We calculate the band gaps of 10 crystals that contain boron with rSCAN in VASP and collect the values in the table below. The calculations start from structures already relaxed with PBE+D3(BJ). Unlike the other columns, the mean atomic mass follows directly from the formula.

```
crystal	structure	band gap (eV)	mean atomic mass (u)
Al2B4AsN5	P3m1	0.000	20.2
In2B4AsN5	P3m1	0.000	34.8
B2AsN	Cmm2	0.337	27.6
BPO4	I222	6.626	17.6
AlBP2	P-6m2	0.000	24.9
B2SbN	Cmm2	0.000	39.3
B2PN	Cmm2	0.782	16.7
AlBAs2	P-6m2	0.000	46.9
B4PN3	Imm2	0.715	14.5
InB3N4	Imm2	0.264	25.4
```

The table shows a tendency for the mean atomic mass to decrease as the band gap increases. B2AsN breaks the pattern relative to Al2B4AsN5. Its band gap is larger (0.337 eV against 0.000 eV), and still its mean atomic mass is higher (27.6 u against 20.2 u). Likewise, BPO4 shows a larger band gap than B4PN3 (6.626 eV versus 0.715 eV) and still has a mean atomic mass (17.6 u) that is higher than that of B4PN3 (14.5 u).